Band gap, mean nearest-neighbour distance and formation energy of crystals that contain aluminium

Calculations with r2SCAN+D3(BJ)-ATM in the unnamed code yielded the band gap, mean nearest-neighbour distance and formation energy of 16 crystals that contain aluminium, which are listed below.

| crystal | structure | band gap (eV) | mean nearest-neighbour distance (Å) | formation energy (eV/atom) |
|---|---|---|---|---|
| Al2AsP | Pmn2_1 | 1.72 | 2.384 | -0.6663 |
| Al2O3 | R-3c | 7.21 | 1.852 | -3.3446 |
| YAl3O6 | R3 | 5.92 | 1.900 | -3.4046 |
| AlIn5N6 | P31m | 0.63 | 2.039 | -0.3716 |
| NaAlTe2 | Amm2 | 0.00 | 2.769 | -0.5577 |
| Sr2NbAlO6 | Fm-3m | 3.51 | 2.082 | -3.3395 |
| Al7AsP6 | Cm | 1.81 | 2.368 | -0.7116 |
| Li3AlGa2S6 | C2 | 2.31 | 2.320 | -1.1193 |
| ThLuAl6 | P-6m2 | 0.00 | 2.816 | -0.4083 |
| AlGaCu2O4 | P-3m1 | 1.75 | 1.874 | -1.9038 |
| HfAl | WC type | 0.00 | 2.980 | -0.2019 |
| AlBPN | P-6m2 | 0.56 | 1.819 | -0.5736 |
| Al2InBSb4 | R3m | 0.00 | 2.542 | 0.0844 |
| LaYAl2O6 | P4/mmm | 3.70 | 2.006 | -3.6147 |
| K2NaAlF6 | Fm-3m | 8.28 | 2.059 | -3.5029 |
| AlInO3 | R3c | 3.17 | 1.926 | -2.5572 |

Of all entries, Al2InBSb4 shows the highest formation energy, 0.0844 eV/atom, and LaYAl2O6 the lowest, -3.6147 eV/atom. As a rule, though not without exceptions, crystals whose band gap is larger have a lower formation energy. Not all crystals follow this pattern. The band gap is larger for Al2O3 (7.21 eV) than for LaYAl2O6 (3.70 eV), whereas the formation energy of Al2O3 (-3.3446 eV/atom) is higher than that of LaYAl2O6 (-3.6147 eV/atom). Another departure concerns AlIn5N6, whose band gap of 0.63 eV exceeds the 0.00 eV of NaAlTe2, while its formation energy of -0.3716 eV/atom is higher than the -0.5577 eV/atom obtained for NaAlTe2. Those 6 crystals that contain oxygen show a mean formation energy of -3.0274 eV/atom, whereas the others show -0.8029 eV/atom.